Using GPAW at the rSCAN level, we obtained the band gaps of 8 crystals that contain oxygen, as listed below. Structural relaxation had been carried out beforehand with r2SCAN. Mean atomic masses were taken from the formulas and are not results of the calculations.

| crystal | structure | band gap (eV) | mean atomic mass (u) |
|---|---|---|---|
| ZrTaPb2O6 | P4/mmm | 0.000 | 78.3 |
| ReO3 | ReO3 type | 0.000 | 58.6 |
| HfWO5 | Pm | 0.785 | 63.2 |
| HfTi3O8 | Immm | 2.357 | 37.5 |
| Lu3InO6 | Pm | 2.584 | 73.6 |
| GeO2 | Pccn | 3.930 | 34.9 |
| LaLuYScO6 | R3 | 4.393 | 54.4 |
| Si3GeO8 | Fmm2 | 5.520 | 23.7 |

Across the table, mean atomic mass and band gap broadly move in opposite directions. Exceptions do occur. Lu3InO6 has a higher mean atomic mass than ReO3 (73.6 u against 58.6 u), yet its band gap is larger (2.584 eV against 0.000 eV).